Calculated volume per atom and density of crystals that contain barium

Here are the volume per atom and density I calculated for 16 crystals that contain barium, using PBE as implemented in the unnamed plane-wave code. The mean atomic mass in the table is not a result of the calculations but follows directly from the formula.

| crystal | mean atomic mass (u) | volume per atom (Å³) | density (g/cm³) |
|---|---|---|---|
| BaMg3H4 (P3m1) | 27 | 17.1 | 2.6 |
| BaAlC3N3 (Fm-3m) | 30 | 16.7 | 3.0 |
| BaMg3H3 (P4mm) | 30 | 19.3 | 2.6 |
| Ba3TaH9 (P-3m1) | 46 | 16.1 | 4.8 |
| BaScC2 (Cmcm) | 52 | 19.7 | 4.4 |
| BaTaH4 (Pmm2) | 54 | 11.2 | 8.0 |
| BaZrO3 (I4/mcm) | 55 | 15.1 | 6.1 |
| BaC (zinc blende) | 75 | 33.5 | 3.7 |
| BaS (P4/mmm) | 85 | 28.5 | 4.9 |
| Ba3N2 (Pm-3m) | 88 | 29.8 | 4.9 |
| Ba2SeS (R-3m) | 96 | 34.9 | 4.6 |
| Ba2TeS (P4/mmm) | 109 | 39.0 | 4.6 |
| Ba3MgCd (Pm-3m) | 110 | 58.1 | 3.1 |
| BaRu3 (Cu3Au type) | 110 | 17.9 | 10.2 |
| KBaI3 (cubic perovskite) | 111 | 60.7 | 3.0 |
| Ba4N (Pm-3m) | 113 | 41.4 | 4.5 |

The volume per atom and the mean atomic mass broadly go together here, so that a larger volume per atom usually comes with a higher mean atomic mass. BaC and BaRu3 go against the trend. With a volume per atom of 33.5 Å³, BaC lies above BaRu3 at 17.9 Å³, while its mean atomic mass is lower, at 75 u against 110 u.